Computed minimum direct gap, volume per atom and density of crystals of space group R3m

The following table collects the calculated minimum direct gap, volume per atom and density of 9 crystals of space group R3m. The calculations were carried out in SIESTA 5.4.2 at the PBEsol+D3 level.

| crystal | minimum direct gap (eV) | volume per atom (Å³) | density (g/cm³) |
|---|---|---|---|
| In5As2P3 | 0.179 | 26.499 | 5.119 |
| Al2Ga3Sb5 | 0.419 | 28.846 | 5.019 |
| InAlSb2 | 0.533 | 31.714 | 5.044 |
| ZnCdTe2 | 0.903 | 30.648 | 5.865 |
| Al2Ga3As5 | 0.917 | 22.850 | 4.635 |
| MgCdTe2 | 1.482 | 33.381 | 4.874 |
| Al2Ga3P5 | 1.840 | 20.267 | 3.425 |
| MgCdS2 | 2.027 | 23.472 | 3.552 |
| NaHO | 3.493 | 9.526 | 2.324 |

The minimum direct gap ranges from 0.179 eV for In5As2P3 to 3.493 eV for NaHO. The minimum direct gap and the density tend to move in opposite directions across the table. A counterexample is provided by ZnCdTe2 and Al2Ga3Sb5. The minimum direct gap is 0.903 eV for ZnCdTe2 and 0.419 eV for Al2Ga3Sb5, so that of ZnCdTe2 is larger. The density is 5.865 g/cm³ for ZnCdTe2 and 5.019 g/cm³ for Al2Ga3Sb5, so that of ZnCdTe2 is higher.